**Calculated formation energy, density, Fermi velocity and maximum atomic spin moment of crystals of three elements**

VASP was used with r2SCAN to calculate the formation energy, density, Fermi velocity and maximum atomic spin moment of the 6 crystals of three elements tabulated below.

```
crystal	formation energy (eV/atom)	density (g/cm³)	mean Fermi velocity (×10⁵ m/s)	max. spin moment of an atom (μB)
FeCo2Ge (Heusler)	-0.23	8.82	9.7	3.104
Fe2PtSi (F-43m)	-0.32	10.94	5.9	3.028
FeNiPt2 (P4/mmm)	-0.30	15.48	4.3	3.446
MnPdO2 (R-3m)	-1.46	6.93	3.1	3.702
Eu2InHg (Heusler)	-0.62	8.68	2.4	6.517
NbCrN2 (P-6m2)	-0.78	7.46	2.0	1.035
```

Crystals with a higher formation energy generally also have a higher Fermi velocity, although the pattern is not without exceptions. One counter-example is FeNiPt2, whose formation energy of −0.30 eV/atom is higher than the −0.32 eV/atom of Fe2PtSi. Even so, its Fermi velocity is lower, at 4.3 ×10⁵ m/s compared with 5.9 ×10⁵ m/s. Of the crystals listed, NbCrN2 has the lowest Fermi velocity (2.0 ×10⁵ m/s) and FeCo2Ge the highest (9.7 ×10⁵ m/s).